Basal-plane phonon-limited resistivity at 300 K and elastic constant C44 across crystals of space group P6/mmm

The table we put together listed the basal-plane phonon-limited resistivity at 300 K and elastic constant C44 of 19 crystals of space group P6/mmm, all calculated with PBEsol in the unnamed plane-wave code.

| crystal | basal-plane phonon-limited resistivity at 300 K (μΩ cm) | C44 (GPa) |
|---|---|---|
| TaCu2 | 38.61 | 57.4 |
| TiCu2 | 28.27 | 43.5 |
| YB2 | 12.14 | 172.2 |
| In2Ni3Au | 19.41 | 39.6 |
| In2Ni3Sn | 18.02 | 51.0 |
| Nb4Cu3 | 67.63 | 71.2 |
| SrPt6B2 | 8.52 | 17.4 |
| VB2 | 8.45 | 243.5 |
| NbB2 | 8.63 | 238.9 |
| Ni3CuSn2 | 14.80 | 52.8 |
| Ti4Al3 | 34.31 | 90.4 |
| SrGa2Pt3 | 33.51 | 60.6 |
| NaAu2 | 5.22 | 11.2 |
| LuB2 | 9.17 | 190.9 |
| TaB2 | 9.56 | 232.9 |
| CaPt6B2 | 8.08 | 13.0 |
| CoSn | 57.19 | 78.4 |
| CaPd5 | 19.24 | 59.2 |
| YPt6B2 | 9.38 | 20.7 |

Between basal-plane phonon-limited resistivity at 300 K and elastic constant C44 we found no clear relation in this table. We grouped together the 8 crystals that contain boron. Their basal-plane phonon-limited resistivity at 300 K averaged 9.24 μΩ cm, while the other crystals averaged 30.56 μΩ cm.

Down the group, VB2 8.45 μΩ cm, NbB2 8.63 μΩ cm, TaB2 9.56 μΩ cm, each step gave a greater value of basal-plane phonon-limited resistivity at 300 K than the one before. For basal-plane phonon-limited resistivity at 300 K, the range ran from 5.22 μΩ cm for NaAu2 up to 67.63 μΩ cm for Nb4Cu3.